Films with (100) faces, calculated work function and density of states near the Fermi level

Listed below are 11 films with (100) faces with their work function and density of states near the Fermi level, as computed with r2SCAN+rVV10 in VASP. Before these calculations, the structures had been relaxed with PBE.

| crystal | crystal structure | film | work function (eV) | DOS within 0.2 eV of the Fermi level (states/eV per atom) |
|---|---|---|---|---|
| In2Au(100) | P4/nmm | 5.3 Å | 4.2 | 0.37 |
| Nb3B2(100) | P4/mbm | 9.3 Å | 4.0 | 0.49 |
| LaNi2B2C(100) | I4/mmm | 7.6 Å | 3.8 | 0.36 |
| LaPd2Sb2(100) | P4/nmm | 9.4 Å | 4.3 | 0.51 |
| WMoN2(100) | Imm2 | 8.6 Å | 4.5 | 0.51 |
| CoNiSiGe(100) | P2_1 | 4.6 Å | 4.7 | 0.64 |
| Nb2CN(100) | C2/m | 13.4 Å | 3.5 | 0.35 |
| Ni2SiGe(100) | P2_1 | 9.3 Å | 4.7 | 0.38 |
| TiAl4(100) | C2/m | 7.2 Å | 4.5 | 0.67 |
| Ni2PI(100) | Pmn2_1 | 5.2 Å | 5.4 | 0.66 |
| BaCuRuAs2(100) | I-4m2 | 4.1 Å | 4.3 | 0.65 |

The density of states near the Fermi level is highest for TiAl4(100), at 0.67 states/eV per atom, and lowest for Nb2CN(100), at 0.35 states/eV per atom. In general, the density of states near the Fermi level is higher where the work function is larger. Although Ni2SiGe(100) has a larger work function than BaCuRuAs2(100) (4.7 eV and 4.3 eV), its density of states near the Fermi level of 0.38 states/eV per atom is lower than the 0.65 states/eV per atom of BaCuRuAs2(100).